For 12 crystals that contain gold, the densities of states near the Fermi level were calculated in VASP with LDA. The results are tabulated here. Structures: relaxed with r2SCAN before these calculations. Mean atomic mass is taken from the formula, not from the calculations.

| crystal | mean atomic mass (u) | DOS within 0.2 eV of the Fermi level (states/eV per atom) |
|---|---|---|
| Li2GaAu (F-43m) | 70 | 0.30 |
| AuW (CsCl type) | 190 | 1.32 |
| LuAuSeS (I4_1md) | 121 | 0.21 |
| Au4IN (I-4m2) | 155 | 0.18 |
| AuPd3 (I4/mmm) | 129 | 1.43 |
| Ag3Au2 (R-3m) | 144 | 0.27 |
| InAu5 (R32) | 183 | 0.31 |
| CuAuSnBi (P3m1) | 147 | 0.44 |
| Ag3Au3Sn2 (R-3m) | 144 | 0.25 |
| In4Au (Ccce) | 131 | 0.40 |
| AgAuSn3 (C2) | 132 | 0.38 |
| AgAuPb3 (C2) | 185 | 0.44 |

No trend links the density of states near the Fermi level to the mean atomic mass among the listed crystals. For AuPd3 the density of states near the Fermi level is 1.43 states/eV per atom, the highest density of states near the Fermi level listed. For Au4IN it is 0.18 states/eV per atom, the lowest density of states near the Fermi level listed.